Comparing density and volume per atom across crystals that contain rubidium

The table lists the density and volume per atom of 13 crystals that contain rubidium. All values were calculated with PBE in the unnamed plane-wave code.

| crystal | structure | density (g/cm³) | volume per atom (Å³) |
|---|---|---|---|
| RbNa | P4/mmm | 1.5 | 61.6 |
| Rb2Al | rutile | 1.8 | 61.0 |
| Rb3Ti3I | P4/mmm | 2.1 | 58.6 |
| Rb2Zn | P6/mmm | 2.4 | 54.6 |
| RbBa | WC type | 2.4 | 76.1 |
| RbAl2 | P6/mmm | 2.6 | 29.8 |
| RbBr | rock salt | 3.2 | 43.2 |
| RbAgBr2 | R-3m | 4.5 | 32.3 |
| RbPd4N3 | P4mm | 4.9 | 23.4 |
| RbZr2 | P-62m | 5.2 | 28.5 |
| RbTaS2 | P4/mmm | 5.3 | 26.1 |
| RbNbTe2 | P-6m2 | 6.0 | 29.9 |
| RbBi3 | Cu3Au type | 8.7 | 34.1 |

Crystals with a higher density mostly have a smaller volume per atom. This is a trend, not a strict rule. Compare RbBi3 with RbPd4N3. The density is higher for RbBi3 (8.7 g/cm³) than for RbPd4N3 (4.9 g/cm³). But the volume per atom of RbBi3 (34.1 Å³) is larger than that of RbPd4N3 (23.4 Å³).

RbBi3 has the larger volume per atom, but it is still denser than RbPd4N3. The reason is that its atoms are heavier on average. The mean atomic mass is 178.1 u for RbBi3 and 69.1 u for RbPd4N3. One more exception is RbBa compared with Rb2Al. Its density is higher, 2.4 g/cm³ against 1.8 g/cm³. Its volume per atom is larger, 76.1 Å³ against 61.0 Å³. Why is RbBa denser than Rb2Al if its atoms take more space? Its atoms are heavier on average. The mean atomic mass of RbBa is 111.4 u, and that of Rb2Al is 66.0 u. RbBi3 has the highest density in the table, at 8.7 g/cm³. RbNa has the lowest density, at 1.5 g/cm³.

The volumes here come from PBE, which usually gives slightly larger volumes than measured. The densities are then slightly too low.